Results for crystals that contain oxygen: minimum direct gaps

We calculate the minimum direct gaps of 18 crystals that contain oxygen with G0W0@PBE, using VASP, and collect the values in the table below. A relaxation with PBEsol precedes these calculations and supplies the crystal structures. The mean atomic mass column derives from the formula of each crystal, not from the calculations.

```
crystal                    mean atomic mass (u)  minimum direct gap (eV)
HfO2 (P3_121)                              70.2                     6.36
TiSnPb2O6 (Pmm2)                           67.7                     3.71
Ba2SnO4 (I4/mmm)                           65.3                     4.63
Hf2SnO6 (P-3m1)                            63.5                     4.45
Ta2O5 (Cmmm)                               63.1                     4.06
LaOF (R-3m)                                58.0                     6.96
BaZrO3 (cubic perovskite)                  55.3                     4.90
SnO2 (Pbcn)                                50.2                     2.52
ScGaIn2O6 (R3)                             44.0                     4.03
LaYAl2O6 (P4/mmm)                          37.8                     4.81
TiZnO3 (R3c)                               32.2                     4.67
CsNaH2O2 (Pm)                              31.7                     5.06
ScAl2InO6 (P-3m1)                          31.0                     4.95
ZrTi3O8 (P-4m2)                            30.2                     3.82
TiO2 (fluorite)                            26.6                     3.00
MgTiO3 (P4mm)                              24.0                     5.03
TiSi3O8 (Cmmm)                             21.7                     4.07
SiCO4 (F-43m)                              17.3                     8.41
```

Across these crystals, knowing the minimum direct gap tells little about the mean atomic mass. ScGaIn2O6 and TiSi3O8 have nearly the same minimum direct gap (4.03 eV and 4.07 eV) but clearly different values of the mean atomic mass (44.0 u and 21.7 u). Of all entries, SiCO4 reaches the largest minimum direct gap (8.41 eV), while SnO2 shows the smallest (2.52 eV).